Computed change in volume per atom, maximum gap near the Fermi level and distance to the site's neighbours of point defects in crystals that contain selenium

All 17 point defects in crystals that contain selenium in the table were run through the unnamed plane-wave code with r2SCAN to obtain their change in volume per atom, maximum gap near the Fermi level and distance to the site's neighbours.

| crystal | crystal structure | defect | change in volume (%) | max. gap near the Fermi level (eV) | mean distance to neighbours (Å) |
|---|---|---|---|---|---|
| Ag3SeNO3 | R3c | P-doped, cell of 32 atoms | -2.48 | 0.9 | 1.58 |
| BaSc2Se4O12 | P-1 | Bi-doped, cell of 38 atoms | 1.54 | 4.2 | 2.03 |
| CdCu2GeSe4 | I-42m | Ga-doped, cell of 32 atoms | -0.08 | 0.3 | 2.42 |
| CuBSe2 | I-42d | Zn-doped, cell of 40 atoms | 0.80 | 1.7 | 2.44 |
| BaAgSeF | P4/nmm | Sr-doped, cell of 32 atoms | -1.19 | 1.7 | 2.48 |
| ZnCdSeS | Pmm2 | As-doped, cell of 32 atoms | 0.70 | 1.3 | 2.49 |
| GaCuSe2 | I-42d | 10% Cd | 2.86 | 0.4 | 2.63 |
| InCuSe2 | I-42d | 25% As | -0.11 | 0.3 | 2.64 |
| ZnIn2Se4 | I-4 | 10% Cd, +0.75% biaxial strain in the (001) plane | -0.40 | 1.5 | 2.64 |
| TeSe5 | P1 | Bi-doped, cell of 30 atoms | -1.08 | 0.7 | 2.72 |
| Mo3Se4 | R-3 | 6.25% Te | 1.75 | 1.2 | 2.74 |
| MgMnCr4Se8 | F-43m | Cd-doped, cell of 28 atoms | 1.84 | 0.4 | 2.75 |
| LuTlSe2 | R-3m | 7.14% P | -1.36 | 1.2 | 2.76 |
| Ga2HgSe4 | I-4 | 25% Bi | 8.11 | 0.5 | 2.78 |
| Ba4Se3S5 | P1 | Cl-doped, cell of 36 atoms | -0.03 | 0.4 | 2.88 |
| Pb3Se2S | Immm | Ga-doped, cell of 30 atoms | -1.95 | 0.5 | 3.01 |
| NaSbSe2 | R-3m | Br-doped, cell of 64 atoms | 1.05 | 0.9 | 3.08 |

Range of change in volume per atom: from -2.48 % for P-doped Ag3SeNO3 up to 8.11 % for Ga2HgSe4 with 25% Bi. Across these crystals, change in volume per atom and distance to the site's neighbours do not follow each other in any evident way.